# Point defects in crystals that contain iron: maximum shift of a host atom, outward shift of the neighbours and defect formation energy

The table below lists the maximum shift of a host atom, outward shift of the neighbours and defect formation energy of 6 point defects in crystals that contain iron. All values were calculated with PET-OMat-S in UPET 0.3.1.

```
crystal     crystal structure                               defect  max. shift of a host atom (Å)  mean outward shift of neighbours (Å)  defect formation energy (eV)
Fe3Ni              Cu3Au type  Fe-on-Ni antisite, cell of 32 atoms                          0.002                                  0.00                          0.36
Fe2CoNi4Pd               Pmmm  Ni-on-Fe antisite, cell of 32 atoms                          0.021                                  0.00                          0.38
AlFe                CsCl type  Al-on-Fe antisite, cell of 32 atoms                          0.117                                  0.12                          1.37
FeCo3                  P4/mmm  Co-on-Fe antisite, cell of 32 atoms                          0.030                                 -0.02                          0.02
FeP2                     Pnnm          P vacancy, cell of 23 atoms                          0.315                                  0.15                          3.30
FeCo2Ge               Heusler  Fe-on-Co antisite, cell of 32 atoms                          0.011                                 -0.01                         -0.15
```

The outward shift of the neighbours ranges from -0.02 Å for the Co-on-Fe antisite in FeCo3 to 0.15 Å for the P vacancy in FeP2. A larger outward shift of the neighbours usually goes together with a higher defect formation energy in this table.

The tendency does not hold for the Fe-on-Co antisite in FeCo2Ge and the Co-on-Fe antisite in FeCo3: the Fe-on-Co antisite in FeCo2Ge has the larger outward shift of the neighbours, -0.01 Å against -0.02 Å, but a lower defect formation energy, -0.15 eV against 0.02 eV. The 3 crystals that contain cobalt have a mean outward shift of the neighbours of -0.01 Å. For the others, the mean is 0.09 Å.

The defects carry no charge. Their energies are for exchange of atoms with the pure elements.